### Calculated longitudinal speed of sound, maximum zone-centre phonon frequency without LO shift and estimated Vickers hardness of crystals of space group Cm that contain arsenic

This table summarises the longitudinal speed of sound, maximum zone-centre phonon frequency without LO shift and estimated Vickers hardness of 9 crystals of space group Cm that contain arsenic. Each value comes from a PET-MAD-S 1.6 calculation run in UPET 0.3.1.

```
crystal       longitudinal speed of sound (km/s)  max. phonon at Γ, no LO shift (cm⁻¹)  estimated Vickers hardness (GPa)
Ga6Sb5As                                   4.119                                 237.8                               4.7
In3SbAsP                                   3.996                                 303.4                               3.6
In7AsP6                                    4.590                                 329.5                               4.4
AlIn4Sb3As2                                3.864                                 331.3                               3.5
Ga7AsP6                                    5.686                                 371.1                               7.2
Al5Ga3Sb4As4                               4.763                                 400.6                               4.8
Al2InAsP2                                  5.714                                 430.4                               5.8
Al7AsP6                                    7.401                                 442.9                               7.0
In6AsN5                                    5.096                                 578.4                               6.6
```

The longitudinal speed of sound and the estimated Vickers hardness broadly move together: crystals with a higher longitudinal speed of sound mostly show a higher estimated Vickers hardness. For In7AsP6 and Ga6Sb5As the pattern is reversed: In7AsP6 has the higher longitudinal speed of sound (4.590 km/s vs 4.119 km/s) but the lower estimated Vickers hardness (4.4 GPa vs 4.7 GPa). At 7.401 km/s, the longitudinal speed of sound of Al7AsP6 is the highest in the set. At the other end, AlIn4Sb3As2 has a longitudinal speed of sound of 3.864 km/s.